The mean nearest-neighbour distance, density, formation energy and lattice parameter c of 6 crystals of space group C222 that contain bismuth are listed below. They were computed with UPET, using PET-OMat-S.

```
crystal     mean nearest-neighbour distance (Å)  density (g/cm³)  formation energy (eV/atom)  c (Å)
Al6BiSbAs4                               2.5424              4.2                      -0.289  5.928
Ga3Ge2BiS8                               2.4815              4.7                      -0.265  7.611
Ge2BiSb3S8                               2.7289              4.9                      -0.157  7.830
In3Ge2BiS8                               2.6235              5.0                      -0.301  7.789
CdNiBi8                                  2.8804             10.2                       0.092  6.941
AuPdBi8                                  2.9740             11.1                      -0.020  6.827
```

The lattice parameter c is largest for Ge2BiSb3S8, with 7.830 Å. It is smallest for Al6BiSbAs4, with 5.928 Å. The data give no clear trend between the lattice parameter c and the formation energy. The mean lattice parameter c is 7.743 Å for the 3 crystals that contain sulfur. It is 6.565 Å for the remaining crystals.